Crystals of space group R-3 that contain oxygen: maximum zone-centre phonon frequency without LO shift and Poisson's ratio

Here are 7 crystals of space group R-3 that contain oxygen with their maximum zone-centre phonon frequency without LO shift and Poisson's ratio. The values were calculated with SevenNet-l3i5, using SevenNet 0.13.0.

\begin{tabular}{lrr}
\hline
crystal & max. phonon at Γ, no LO shift (cm⁻¹) & Poisson's ratio \\
\hline
Li2NbVO6 & 813 & 0.2617 \\
Mg6TeSO12 & 787 & 0.2975 \\
La2ScAlO6 & 696 & 0.3050 \\
AlRuBi2O6 & 669 & 0.3109 \\
Ti2SnPbO6 & 616 & 0.3270 \\
La2YAlO6 & 661 & 0.3355 \\
MgRuO3 & 599 & 0.3644 \\
\hline
\end{tabular}

The maximum zone-centre phonon frequency without LO shift ranges from 599 cm⁻¹ for MgRuO3 up to 813 cm⁻¹ for Li2NbVO6. On the whole, the Poisson's ratio goes down as the maximum zone-centre phonon frequency without LO shift goes up: where the maximum zone-centre phonon frequency without LO shift is higher, the Poisson's ratio is mostly lower. Compare La2YAlO6 with Ti2SnPbO6: the maximum zone-centre phonon frequency without LO shift is 661 cm⁻¹ for La2YAlO6 and 616 cm⁻¹ for Ti2SnPbO6, so La2YAlO6 has the higher maximum zone-centre phonon frequency without LO shift. Even so, its Poisson's ratio of 0.3355 is higher than the 0.3270 of Ti2SnPbO6.